Calculated band gap on the k-point mesh, volume per atom and formation energy, crystals of space group R-3

For 8 crystals of space group R-3, the band gap on the k-point mesh, volume per atom and formation energy were calculated with PBE+U using VASP. The results are tabulated below. Gaps under 0.1 eV are given as zero.

| crystal | gap on the k-point mesh (eV) | volume per atom (Å³) | formation energy (eV/atom) |
|---|---|---|---|
| Gd3Au5Ru | 0.00 | 21.7 | -0.553 |
| Gd3CoCu3Au2 | 0.00 | 19.8 | -0.301 |
| CrPtO3 | 0.00 | 11.3 | -1.319 |
| BaV2As2O8 | 1.24 | 14.1 | -2.255 |
| Mn3ZnO7 | 1.55 | 11.3 | -1.821 |
| KCoAsO4 | 2.23 | 15.6 | -1.821 |
| GdAg3Cl6 | 2.75 | 26.4 | -1.548 |
| MgMnC2O6 | 4.08 | 10.2 | -2.237 |

The table showed a tendency for the formation energy to be lower in crystals whose band gap on the k-point mesh was larger. One case ran the other way: GdAg3Cl6, with the larger band gap on the k-point mesh (2.75 eV against 1.24 eV for BaV2As2O8), had a formation energy of -1.548 eV/atom, higher than the -2.255 eV/atom of BaV2As2O8.